## Computed net spin moment per atom outside the frozen 4f shells, lattice parameter a, formation energy and lattice parameter b for crystals of space group Ibam that contain boron

The following table holds calculated net spin moment per atom outside the frozen 4f shells, lattice parameter a, formation energy and lattice parameter b for 7 crystals of space group Ibam that contain boron. VASP 6.6.1 was used with PBE for all of them.

| crystal | net moment per atom, without frozen 4f (μB) | a (Å) | formation energy (eV/atom) | b (Å) |
|---|---|---|---|---|
| Tm2MnB4 | 0.385 | 8.01 | 0.03 | 10.04 |
| Er2MnB4 | 0.384 | 8.02 | 0.03 | 10.11 |
| Nd2CrB4 | 0.359 | 8.28 | 0.17 | 10.73 |
| Tm2FeB4 | 0.247 | 7.73 | 0.01 | 10.31 |
| Sm2FeB4 | 0.242 | 7.90 | 0.06 | 10.82 |
| Tb2VB4 | 0.001 | 8.33 | 0.07 | 10.05 |
| Sm2NiB2C2 | 0.000 | 7.67 | -0.30 | 10.44 |

Tb2VB4 has the largest lattice parameter a, with 8.33 Å. Sm2NiB2C2 has the smallest, with 7.67 Å. Crystals with a larger lattice parameter a mostly have a higher formation energy as well. An exception is Er2MnB4. Its lattice parameter a of 8.02 Å is larger than the 7.90 Å of Sm2FeB4. Its formation energy of 0.03 eV/atom is lower than the 0.06 eV/atom of Sm2FeB4.